# Computed values: elastic constant C13, shear modulus and basal-plane lattice thermal conductivity at 300 K of crystals of space group I-42m

Below you will find 15 crystals of space group I-42m. Their elastic constant C13, shear modulus and basal-plane lattice thermal conductivity at 300 K were calculated with PBEsol, and VASP 6.6.1 was the program used.

```
crystal     C13 (GPa)  shear modulus (GPa)  basal-plane lattice thermal conductivity at 300 K (W/(m K))
TlAgHg2Te4         36                   13                                                         1.63
InAgHg2Te4         38                   14                                                         1.64
InCd2AgSe4         47                   15                                                         2.79
ZnCu2GeTe4         46                   24                                                        10.30
MgZn3Se4           51                   24                                                        11.68
MgAl2Se4           25                   18                                                        11.80
Al3InP4            63                   42                                                        25.84
Al4Sb2AsP          49                   34                                                        30.85
Al3GaSb4           40                   29                                                        32.02
Si7Sn              58                   54                                                        35.52
AlGa2InP4          60                   45                                                        36.66
Al4As3P            57                   41                                                        45.16
Si7Ge              60                   61                                                        50.13
Si7C               78                   74                                                        77.38
GaAl3N4           155                  116                                                        98.70
```

- The highest elastic constant C13 belongs to GaAl3N4, at 155 GPa. At the other end sits MgAl2Se4, whose elastic constant C13 of 25 GPa is the lowest in the table.
- One trend stands out: when the elastic constant C13 is higher, the shear modulus is in most cases higher too.
- Looking closely, InAgHg2Te4 and MgAl2Se4 do not fit the pattern. The elastic constant C13 is 38 GPa for InAgHg2Te4 and 25 GPa for MgAl2Se4, while the shear modulus is 14 GPa for InAgHg2Te4 and 18 GPa for MgAl2Se4, so the shear modulus of InAgHg2Te4 is lower.
- If we average separately, the 3 crystals that contain gallium reach a mean elastic constant C13 of 85 GPa, and the rest reach 51 GPa.